### Calculated volume per atom and formation energy for crystals of space group P4/mmm that contain oxygen

Below are volume per atom and formation energy of 9 crystals of space group P4/mmm that contain oxygen. We calculated them with VASP at the r2SCAN level. The column for mean atomic mass comes from the formula alone. Whether each of these crystals can be made is an open question here. These calculations do not answer it. Some have never been made.

| crystal | volume per atom (Å³) | formation energy (eV/atom) | mean atomic mass (u) |
|---|---|---|---|
| Ba2HfPbO6 | 15.076 | -2.841 | 76 |
| Ba2NbSnO6 | 14.258 | -2.781 | 58 |
| BaSr2Hf4PbO12 | 14.019 | -3.506 | 71 |
| Ba4SrSn5O15 | 14.003 | -2.496 | 59 |
| Sr3Zr2RuO9 | 13.643 | -3.073 | 46 |
| Ba2HfGeO6 | 13.288 | -3.064 | 62 |
| Sr2AlBiO6 | 12.927 | -2.430 | 51 |
| NaLaRu2O6 | 12.038 | -1.947 | 46 |
| ZnCuO2 | 9.504 | -1.082 | 40 |

The volume per atom ranges from 9.504 Å³ for ZnCuO2 to 15.076 Å³ for Ba2HfPbO6. A higher mean atomic mass mostly goes with a larger volume per atom here. Compare Ba2HfGeO6 (mean atomic mass 62 u, volume per atom 13.288 Å³) with Ba2NbSnO6 (mean atomic mass 58 u, volume per atom 14.258 Å³). Here the crystal with the higher mean atomic mass has the smaller volume per atom. 5 crystals in the table contain barium. Their mean volume per atom is 14.129 Å³, compared with 12.028 Å³ for the remaining ones.